Below are 10 crystals of two elements. Their basal-plane product of resistivity and mean free path and volume per atom were calculated with r2SCAN. The program was the unnamed code. The mean atomic mass is not a result of the calculations. It follows from the formula.

| crystal | basal-plane product of resistivity and mean free path (×10⁻¹⁶ Ω m²) | volume per atom (Å³) | mean atomic mass (u) |
|---|---|---|---|
| TiN (R3m) | 37.379 | 9.59 | 30.94 |
| TiN (NiAs type) | 18.463 | 9.82 | 30.94 |
| TiN (P6_3/mmc) | 9.583 | 11.13 | 30.94 |
| InCu5 (P-62m) | 9.318 | 13.03 | 72.09 |
| PdPt (R-3m) | 4.294 | 15.06 | 150.75 |
| TaRh (P4/mmm) | 6.373 | 15.62 | 141.93 |
| InPd5 (P-62m) | 9.441 | 15.62 | 107.82 |
| AgPd (R-3m) | 8.268 | 15.95 | 107.15 |
| TaPt (P4/mmm) | 8.385 | 16.12 | 188.01 |
| AuPd (P4/mmm) | 9.233 | 16.28 | 151.69 |

The basal-plane product of resistivity and mean free path ranges from 4.294 ×10⁻¹⁶ Ω m² for PdPt to 37.379 ×10⁻¹⁶ Ω m² for TiN (R3m). Compare the basal-plane product of resistivity and mean free path with the mean atomic mass. Where the basal-plane product of resistivity and mean free path is larger, the mean atomic mass tends to be lower. Not every pair follows the trend. For TaPt, the basal-plane product of resistivity and mean free path is 8.385 ×10⁻¹⁶ Ω m² and the mean atomic mass is 188.01 u. For PdPt, they are 4.294 ×10⁻¹⁶ Ω m² and 150.75 u. So TaPt has the larger basal-plane product of resistivity and mean free path but the higher mean atomic mass. 3 crystals in the table contain titanium. Their mean basal-plane product of resistivity and mean free path is 21.808 ×10⁻¹⁶ Ω m². The mean for the others is 7.902 ×10⁻¹⁶ Ω m².